### Distance to the site's neighbours, density of states near the Fermi level and change in volume per atom computed for point defects in crystals that contain niobium

For this table I ran Quantum ESPRESSO 7.5 with PBEsol on 10 point defects in crystals that contain niobium and took their distance to the site's neighbours, density of states near the Fermi level and change in volume per atom from the output.

| crystal | crystal structure | defect | mean distance to neighbours (Å) | DOS within 0.4 eV of the Fermi level (states/eV per atom) | change in volume (%) |
|---|---|---|---|---|---|
| NbN | NiAs type | 5.56% Ta | 2.180 | 0.206 | 0.0 |
| TaNbSi2C4 | P3m1 | In-doped, cell of 32 atoms | 2.181 | 0.345 | 2.7 |
| Zr2NbN3 | P-3m1 | O-doped, cell of 24 atoms | 2.328 | 0.364 | 0.1 |
| Nb2AlC | P6_3/mmc | In-doped, cell of 32 atoms | 3.002 | 0.367 | 1.0 |
| NbWSiC | Pmm2 | As-doped, cell of 32 atoms | 2.813 | 0.429 | 0.3 |
| TiNbSi4 | C2/m | 25% W | 2.659 | 0.429 | -0.6 |
| TaNb3N4 | Fmm2 | 25% B | 2.246 | 0.506 | 3.9 |
| Nb2PN | P6_3/mmc | 12.5% Se | 2.671 | 0.526 | 1.1 |
| Nb2C | CdI2 type | Ti-doped, cell of 27 atoms | 2.152 | 0.539 | -0.5 |
| Nb3Al | Pm-3n | 25% Zn | 2.882 | 1.262 | -0.5 |

In this table, distance to the site's neighbours does not follow density of states near the Fermi level in any consistent direction. I get the highest density of states near the Fermi level for Nb3Al with 25% Zn (1.262 states/eV per atom) and the lowest density of states near the Fermi level for NbN with 5.56% Ta (0.206 states/eV per atom).